### Films with (010) faces compared by minimum direct gap and ionisation energy

Take 8 films with (010) faces. Their minimum direct gap and ionisation energy, as listed below, were obtained from PBE calculations in CP2K 2026.2. All structures had already been relaxed with PBEsol. The values here were calculated on those structures.

```
crystal        crystal structure    film  minimum direct gap (eV)  ionisation energy (eV)
SiGeO4(010)               P2_1/c   8.6 Å                      3.0                    8.60
HfTiO4(010)             P2_12_12  10.1 Å                      2.9                    6.73
AlGa2N3(010)                Imm2   9.5 Å                      2.2                    5.83
Mg3Cd2O5(010)               Immm   6.7 Å                      1.7                    5.05
NaBiS2(010)                 Fdd2   8.7 Å                      0.9                    4.87
GeSnN2(010)                 Ima2   7.7 Å                      1.9                    4.67
CaH2(010)                   Pnma   5.3 Å                      3.3                    4.35
KY2AgO4(010)                C2/m   3.4 Å                      2.2                    3.77
```

CaH2(010) has the largest minimum direct gap here, 3.3 eV. NaBiS2(010) has the smallest, 0.9 eV. Sorting by minimum direct gap does not sort the ionisation energy. The two look unrelated in this set of crystals.